Crystals that contain strontium compared by effective hole mass, effective electron mass and minimum direct gap

Listed below are 10 crystals that contain strontium together with their effective hole mass, effective electron mass and minimum direct gap, as calculated in VASP at the r2SCAN level. We take the structures as relaxed with PBEsol, a separate method from the one behind the tabulated values. Bear in mind that the mean atomic mass is a property of the formula alone and not an output of the calculations.

| crystal | mean atomic mass (u) | hole mass (mₑ) | electron mass (mₑ) | minimum direct gap (eV) |
|---|---|---|---|---|
| SrTiAl2O6 (R32) | 28.5 | 1.35 | 1.519 | 2.2 |
| SrCaSb4O12 (P-31m) | 44.8 | 3.42 | 0.415 | 3.7 |
| Sr3HfTi2O9 (P4/mmm) | 45.4 | 1.42 | 0.670 | 2.6 |
| SrLa2TiO6 (R32) | 50.9 | 3.75 | 1.185 | 2.5 |
| BaSrWMoO8 (I-4) | 52.7 | 2.77 | 2.422 | 4.5 |
| BaSr2Sn3O9 (P4/mmm) | 54.2 | 1.47 | 0.219 | 2.7 |
| BaSrTiPbO6 (F-43m) | 57.6 | 1.16 | 0.368 | 2.2 |
| Sr2HfPbO6 (P4/m) | 65.7 | 1.35 | 0.355 | 2.2 |
| NaSrSb (P-62m) | 77.5 | 0.32 | 0.264 | 1.4 |
| SrPbO2 (Pma2) | 81.7 | 0.33 | 0.263 | 1.6 |

There is a tendency, rather than a strict rule, for a larger effective hole mass to accompany a larger minimum direct gap. The trend does not hold for SrLa2TiO6 and BaSrWMoO8. Although the effective hole mass of SrLa2TiO6 is larger (3.75 mₑ against 2.77 mₑ), its minimum direct gap of 2.5 eV is smaller than the 4.5 eV of BaSrWMoO8. The largest minimum direct gap in the table belongs to BaSrWMoO8, at 4.5 eV, and the smallest to NaSrSb, at 1.4 eV. Averaged over the 3 crystals that contain barium, the minimum direct gap is 3.1 eV. For the remaining crystals it is 2.3 eV.

Bear in mind that such calculations say nothing about whether each of these crystals can be made. Some are known only on paper.